### Calculated density, minimum direct gap and mean nearest-neighbour distance, crystals that contain zirconium

This table holds density, minimum direct gap and mean nearest-neighbour distance of 14 crystals that contain zirconium. None of it is measured. I calculated everything with r2SCAN in VASP 6.6.1. I took the mean atomic mass from the formula, not from the calculations.

```
crystal	density (g/cm³)	minimum direct gap (eV)	mean nearest-neighbour distance (Å)	mean atomic mass (u)
ZrSiGe2O6 (Amm2)	4.699	3.5	1.81	36.1
ZrSi2GeO8 (C2/m)	5.130	3.6	1.82	29.0
BaCaZr2O6 (Amm2)	5.215	4.2	2.16	45.6
ZrO2 (rutile)	5.294	4.1	2.11	41.1
Sr2Zr3SnO9 (P4/mmm)	5.511	3.3	2.24	47.4
Zr3SnO8 (C2/m)	5.660	3.2	2.08	43.4
Zr6TiGeO16 (C2)	5.780	4.1	1.96	38.5
ZrGeO4 (P2_1)	5.925	3.9	1.91	38.0
BaSrZrGeO6 (F-43m)	6.250	4.7	2.12	48.5
LiLaZrHfO6 (I-4)	6.436	4.3	2.15	51.2
ZrHfSn2O6 (P4/mmm)	7.119	2.1	2.23	60.3
ZrIn2PbO6 (R32)	7.629	2.5	2.09	62.4
ZrSnPb2O6 (R3m)	8.378	3.5	2.12	72.0
ZrSn2Pb3O9 (Cm)	8.564	3.6	2.12	72.9
```

Of all entries, ZrSn2Pb3O9 has the highest density (8.564 g/cm³) and ZrSiGe2O6 the lowest (4.699 g/cm³). The density and the mean atomic mass tend to rise together in this table. ZrGeO4 and BaCaZr2O6 go against this. ZrGeO4 has the higher density (5.925 g/cm³ against 5.215 g/cm³), yet its mean atomic mass is lower: 38.0 u against 45.6 u. Why is BaCaZr2O6 less dense than ZrGeO4 despite heavier atoms? Density is mean atomic mass divided by volume per atom, and each atom of BaCaZr2O6 occupies more space: 14.5 Å³ against 10.6 Å³. A further case is Zr6TiGeO16 and Sr2Zr3SnO9. Zr6TiGeO16 has a higher density than Sr2Zr3SnO9 (5.780 g/cm³ vs. 5.511 g/cm³), while its mean atomic mass is lower (38.5 u vs. 47.4 u). I note that Sr2Zr3SnO9 has the heavier atoms and still the lower density. The reason is the space per atom, 14.3 Å³ for Sr2Zr3SnO9 compared with 11.1 Å³ for Zr6TiGeO16.